## Crystals that contain niobium: volume per atom, density and formation energy

What follows is a table of 14 crystals that contain niobium. The volume per atom, density and formation energy in it were calculated at the optB88-vdW level with SIESTA. The mean atomic mass is listed for reference. It is fixed by the composition, not computed.

<table>
<tr><th>crystal</th><th>structure</th><th>volume per atom (Å³)</th><th>density (g/cm³)</th><th>mean atomic mass (u)</th><th>formation energy (eV/atom)</th></tr>
<tr><td>Hf2TiNbS8</td><td>Cmm2</td><td>21.5</td><td>4.8</td><td>63</td><td>-1.5330</td></tr>
<tr><td>KNbO3</td><td>Amm2</td><td>13.2</td><td>4.5</td><td>36</td><td>-2.8863</td></tr>
<tr><td>TaNbMo2</td><td>P2/m</td><td>16.9</td><td>11.5</td><td>116</td><td>-0.0969</td></tr>
<tr><td>Sr2NbSnO6</td><td>I4/m</td><td>14.2</td><td>5.6</td><td>48</td><td>-2.8612</td></tr>
<tr><td>TaNbAs2</td><td>Imm2</td><td>18.0</td><td>9.8</td><td>106</td><td>-0.5202</td></tr>
<tr><td>ScNbSi2</td><td>Pmn2_1</td><td>16.8</td><td>4.8</td><td>49</td><td>-0.6843</td></tr>
<tr><td>Ti2NbN3</td><td>Immm</td><td>10.1</td><td>6.3</td><td>38</td><td>-1.9256</td></tr>
<tr><td>NbMoO5</td><td>I4mm</td><td>18.5</td><td>3.4</td><td>38</td><td>-2.3566</td></tr>
<tr><td>YNbO4</td><td>P-4m2</td><td>11.7</td><td>5.8</td><td>41</td><td>-3.3222</td></tr>
<tr><td>Nb6CN2</td><td>P312</td><td>13.8</td><td>8.0</td><td>66</td><td>-0.9924</td></tr>
<tr><td>TaNb2Al2W3</td><td>C2</td><td>16.6</td><td>12.1</td><td>122</td><td>-0.0978</td></tr>
<tr><td>Hf2TiNbO8</td><td>Cmm2</td><td>12.0</td><td>7.2</td><td>52</td><td>-3.4674</td></tr>
<tr><td>TaNb2W3C5</td><td>Cm</td><td>11.8</td><td>12.5</td><td>89</td><td>-0.3316</td></tr>
<tr><td>Ti2TaNbO8</td><td>Immm</td><td>11.3</td><td>6.1</td><td>41</td><td>-3.2659</td></tr>
</table>

Mean atomic mass and formation energy broadly move in the same direction in this set: a higher mean atomic mass tends to come with a higher formation energy. Compare Hf2TiNbO8 with Ti2NbN3. Although Hf2TiNbO8 has the higher mean atomic mass, 52 u against 38 u, its formation energy of -3.4674 eV/atom is lower than that of Ti2NbN3, -1.9256 eV/atom. Of all the entries, Hf2TiNbO8 has the lowest formation energy (-3.4674 eV/atom), while TaNbMo2 has the highest (-0.0969 eV/atom). Averaged over the 6 crystals that contain oxygen, the formation energy comes to -3.0266 eV/atom, compared with -0.7727 eV/atom for the remaining ones.